## How crystals that contain sulfur compare in density, mean nearest-neighbour distance, effective electron mass and effective hole mass

The table below lists the density, mean nearest-neighbour distance, effective electron mass and effective hole mass of 11 crystals that contain sulfur, all calculated with revPBE in GPAW.

| crystal | structure | density (g/cm³) | mean nearest-neighbour distance (Å) | electron mass (mₑ) | hole mass (mₑ) |
|---|---|---|---|---|---|
| ZnIn4HgS8 | F-43m | 4.929 | 2.56 | 0.1 | 1.1 |
| ZnIn2S4 | spinel | 4.448 | 2.49 | 0.1 | 1.0 |
| In2HgS4 | spinel | 5.377 | 2.63 | 0.1 | 1.0 |
| KNbS3 | R3m | 3.021 | 2.52 | 0.5 | 0.7 |
| BiHS | P4/nmm | 7.696 | 2.61 | 0.2 | 0.5 |
| MgZn2SeS2 | P3m1 | 3.611 | 2.43 | 0.2 | 0.4 |
| CdZnS2 | P-4m2 | 4.270 | 2.44 | 0.1 | 0.3 |
| MgPbSeS | R3m | 5.829 | 2.81 | 0.3 | 0.3 |
| ZnCdSeS | Pmm2 | 4.740 | 2.48 | 0.1 | 0.3 |
| MgPb2SeS2 | Immm | 6.305 | 2.85 | 0.2 | 0.3 |
| Pb4TeSe2S | I4/mmm | 7.566 | 3.08 | 0.1 | 0.1 |

- No crystal in the table exceeds the density of BiHS, at 7.696 g/cm³, and none falls below that of KNbS3, at 3.021 g/cm³.
- There is a clear tendency here for a larger mean nearest-neighbour distance to come with a higher density.
- Not every crystal fits. KNbS3 has a mean nearest-neighbour distance of 2.52 Å and CdZnS2 one of 2.44 Å, so the mean nearest-neighbour distance of KNbS3 is larger. Yet the density of KNbS3 is lower: 3.021 g/cm³ against 4.270 g/cm³.
- MgPbSeS and BiHS break the pattern too: MgPbSeS has the larger mean nearest-neighbour distance (2.81 Å against 2.61 Å), yet its density is lower than that of BiHS (5.829 g/cm³ against 7.696 g/cm³).
- Averaged over the 3 crystals that contain lead, the density is 6.567 g/cm³. Averaged over all the others, it is 4.761 g/cm³.
- Although the mean nearest-neighbour distance of In2HgS4 (2.63 Å) is close to that of BiHS (2.61 Å), the two differ clearly in density: 5.377 g/cm³ for In2HgS4, 7.696 g/cm³ for BiHS.

Whether all of these crystals can be made remains an open question that calculations of this kind do not answer, and some exist only on paper.